**Computed distance to the site's neighbours and change in volume per atom for point defects in crystals that contain aluminium**

So we have 12 point defects in crystals that contain aluminium. For each, the table shows the distance to the site's neighbours and change in volume per atom, calculated with PET-OMat-S. The code was UPET.

| crystal | crystal structure | defect | mean distance to neighbours (Å) | change in volume (%) |
|---|---|---|---|---|
| AlMo4S8 | F-43m | Sb-doped, cell of 26 atoms | 2.660 | 1.328 |
| Al5In3P8 | Cm | Sb-doped, cell of 32 atoms | 2.643 | 2.322 |
| AlIn2Sb3 | I-4m2 | Co-doped, cell of 30 atoms | 2.557 | -1.339 |
| AlRh | CsCl type | Co-doped, cell of 32 atoms | 2.551 | -0.789 |
| Al2Ga2As3P | Pm | Fe-doped, cell of 32 atoms | 2.402 | -0.409 |
| Zn3Al2S6 | R3 | 16.7% P | 2.363 | 0.999 |
| Al2GaN3 | Cm | P-doped, cell of 36 atoms | 2.222 | 4.098 |
| AlN | rock salt | 12.5% Er | 2.213 | 9.712 |
| Al3Ga2InAs6 | Cm | C-doped, cell of 24 atoms | 2.115 | -5.002 |
| ZnAl4CdO8 | F-43m | In-doped, cell of 56 atoms | 2.032 | -0.403 |
| Al5GaN6 | Cm | 8.33% C | 1.951 | 1.580 |
| Al5InN6 | P3m1 | 5.56% C | 1.947 | 0.890 |

For the distance to the site's neighbours, the two ends are Sb-doped AlMo4S8 at 2.660 Å and Al5InN6 with 5.56% C at 1.947 Å. What about the change in volume per atom and the distance to the site's neighbours? In this table I don't see a clear link between them. Now group them. Crystals that contain nitrogen: 4 of them, mean distance to the site's neighbours 2.083 Å. All the others: mean distance to the site's neighbours 2.415 Å.